This table covers 8 crystals that contain antimony. The columns give formation energy and maximum atomic spin moment, calculated with PBEsol in GPAW.

```
crystal    structure  formation energy (eV/atom)  max. spin moment of an atom (μB)
CeAuSb2       P4/nmm                      -0.722                              0.40
TiMnSb      P6_3/mmc                      -0.224                              2.15
FeSbSe3          R3c                      -0.150                              2.65
Li6CoSb2       P-62m                      -0.133                              1.35
MnCoSb         I-4m2                      -0.029                              3.18
InFe2Sb        P-6m2                       0.019                              2.05
Mn3Sb     Cu3Au type                       0.079                              1.93
Fe3WSb4         P2/m                       0.130                              1.89
```

The formation energy is highest for Fe3WSb4 (0.130 eV/atom) and lowest for CeAuSb2 (-0.722 eV/atom). The maximum atomic spin moment varies without clear relation to the formation energy.